**The elastic constant C33, bulk modulus, shear modulus and elastic constant C11 of crystals of space group P-4m2**

Listed below are the elastic constant C33, bulk modulus, shear modulus and elastic constant C11 of 7 crystals of space group P-4m2, each of them calculated at the PET-OMAD-S level with UPET.

| crystal | C33 (GPa) | bulk modulus (GPa) | shear modulus (GPa) | C11 (GPa) |
|---|---|---|---|---|
| CsKMgS2 | 57 | 31 | 10 | 39.5 |
| GeSnPb2 | 50 | 38 | 14 | 60.0 |
| SiSn3 | 67 | 47 | 20 | 80.2 |
| Al6BiSb5 | 75 | 49 | 28 | 92.1 |
| Ni2HN | 340 | 176 | 60 | 272.5 |
| Ti2Pt2SiGe | 222 | 164 | 64 | 262.4 |
| GaAlN2 | 269 | 188 | 107 | 362.6 |

In most cases, a crystal whose shear modulus is higher than that of another also has the higher bulk modulus of the two, though some pairs depart from this pattern. An exception can be seen in Ti2Pt2SiGe compared with Ni2HN, since Ti2Pt2SiGe has a higher shear modulus (64 GPa as opposed to 60 GPa) but a lower bulk modulus (164 GPa as opposed to 176 GPa). Within this set, GaAlN2 has the highest shear modulus, at 107 GPa, whereas CsKMgS2 has the lowest shear modulus, at 10 GPa.